The table lists Fermi velocity and density for 7 crystals of space group Pmmm, calculated with TPSS in VASP.

```
crystal,mean Fermi velocity (×10⁵ m/s),density (g/cm³)
CoNiIrMo,2.38,13.385
CoNiIrW,2.53,16.301
TiCoNiIr,3.23,11.918
NbCoNiIr,3.30,12.722
MnNiPdPt,3.56,12.711
TiNbAl2,3.97,4.974
TiAl2W,4.25,7.664
```

In general, where the density is higher, the Fermi velocity is lower. Compare CoNiIrW (density 16.301 g/cm³, Fermi velocity 2.53 ×10⁵ m/s) with CoNiIrMo (density 13.385 g/cm³, Fermi velocity 2.38 ×10⁵ m/s). Here the crystal with the higher density has the higher Fermi velocity.

These results do not establish that all listed crystals can be made, and some of them exist only on paper.